**Band gap on the k-point mesh, net spin moment per atom and volume per atom for a set of crystals that contain antimony**

Using VASP 6.6.1 with PBE+U, we calculated the band gap on the k-point mesh, net spin moment per atom and volume per atom of 9 crystals that contain antimony. Here are the numbers. A gap below 0.1 eV counts as zero. The mean atomic mass in the table comes straight from the formula, not from the calculations.

| crystal | gap on the k-point mesh (eV) | net moment per atom (μB) | mean atomic mass (u) | volume per atom (Å³) |
|---|---|---|---|---|
| YCr2SbO6 (C2/c) | 1.7 | 0.00 | 41.07 | 12.70 |
| SrCrSbO4 (Pnma) | 1.7 | 0.43 | 46.48 | 17.14 |
| LiCoSbO4 (Imma) | 1.5 | 0.00 | 35.95 | 11.78 |
| V2RhSbO6 (P1) | 1.0 | 0.00 | 42.25 | 11.80 |
| ScV2SbO6 (R3) | 0.8 | 0.00 | 36.46 | 11.90 |
| VSbO4 (I4_1md) | 0.5 | 0.33 | 39.45 | 11.54 |
| Eu3BiSb5 (P2_1/m) | 0.0 | 2.33 | 141.52 | 31.09 |
| Cr6BiSbO12 (F-43m) | 0.0 | 1.00 | 41.74 | 12.31 |
| EuNi2GeSb (P4/nmm) | 0.0 | 1.43 | 92.75 | 19.01 |

On the whole, the band gap on the k-point mesh goes down as the net spin moment per atom goes up: where the net spin moment per atom is larger, the band gap on the k-point mesh is mostly smaller. One exception is SrCrSbO4 compared with ScV2SbO6: SrCrSbO4 has the larger net spin moment per atom of the two (0.43 μB against 0.00 μB), yet its band gap on the k-point mesh is larger (1.7 eV against 0.8 eV).